# Results for films with (010) faces: mean nearest-neighbour distance, minimum direct gap and electron affinity

For 10 films with (010) faces we compute the mean nearest-neighbour distance, minimum direct gap and electron affinity with PBEsol in GPAW. The table gives the values.

```
crystal          crystal structure    film  mean nearest-neighbour distance (Å)  minimum direct gap (eV)  electron affinity (eV)
Al6As5P(010)                    Cm  12.0 Å                                 2.41                     1.43                     4.5
Al5InAs6(010)                   Cm   6.1 Å                                 2.47                     0.38                     5.1
Ba2LaNbO6(010)                C2/m  12.1 Å                                 2.15                     2.64                     2.4
CdPbO2(010)                 P2_1/m   4.0 Å                                 2.03                     2.49                     2.8
AlIn3As2P2(010)                 Cm  10.4 Å                                 2.47                     1.12                     4.3
Al2O3(010)                    Pbcn   4.8 Å                                 1.82                     2.44                     3.8
PdSeS(010)              P2_12_12_1   8.6 Å                                 2.26                     0.37                     4.7
Al5As3P2(010)                   Cm   5.9 Å                                 2.38                     0.51                     5.2
ZnInAgTe3(010)                  Cm   8.9 Å                                 2.65                     1.18                     3.9
Ga3SbAs2(010)                   Cc   3.6 Å                                 2.46                     1.76                     3.7
```

The largest value of the electron affinity belongs to Al5As3P2(010) (5.2 eV) and the smallest to Ba2LaNbO6(010) (2.4 eV). Sorting by electron affinity, we find that the minimum direct gap mostly falls as the electron affinity rises.

A case that does not fit is the comparison of Al5As3P2(010) (electron affinity 5.2 eV, minimum direct gap 0.51 eV) with PdSeS(010) (electron affinity 4.7 eV, minimum direct gap 0.37 eV), where the larger electron affinity is accompanied by a larger minimum direct gap. For the 3 crystals that contain oxygen, the mean electron affinity is 3.0 eV, compared with 4.5 eV for the rest.